**Table of ionisation energy and band gap for sheets that contain sulfur**

The table lists the ionisation energy and band gap of 7 sheets that contain sulfur. All values were calculated with HSEsol in VASP 6.6.1. The crystal structures were relaxed with LDA before these calculations.

```
crystal   ionisation energy (eV)  band gap (eV)
Cd2SeS                     5.574          1.175
WMoS4                      6.244          2.404
BiSBr                      7.108          2.133
ZrSnS4                     7.132          1.008
WMoSe3S                    5.778          2.244
GeS                        5.231          0.974
NbReW2S8                   6.377          2.344
```

Looking at the band gap and the ionisation energy together, we find no clear relation between them.